Crystals that contain cobalt: transverse speed of sound, longitudinal speed of sound and mean nearest-neighbour distance

The table lists the transverse speed of sound, longitudinal speed of sound and mean nearest-neighbour distance of 7 crystals that contain cobalt, calculated with PBE in VASP.

```
crystal       structure  transverse speed of sound (km/s)  longitudinal speed of sound (km/s)  mean nearest-neighbour distance (Å)
TiTaCo2          P4/mmm                               2.6                                5.31                               2.5551
Zr4Co4Bi3Sb       P-43m                               2.7                                4.74                               2.6683
Co3Ag        Cu3Au type                               2.9                                5.37                               2.6126
Co2Cu         CdI2 type                               3.0                                5.66                               2.4489
CoRh            WC type                               3.3                                5.91                               2.5997
MnCo          CsCl type                               3.6                                6.40                               2.4707
AlCo3C            Pm-3m                               4.1                                7.46                               2.0135
```

A higher longitudinal speed of sound tends to go with a smaller mean nearest-neighbour distance. Compare Co3Ag with TiTaCo2: Co3Ag has the higher longitudinal speed of sound (5.37 km/s versus 5.31 km/s) but the larger mean nearest-neighbour distance (2.6126 Å versus 2.5551 Å).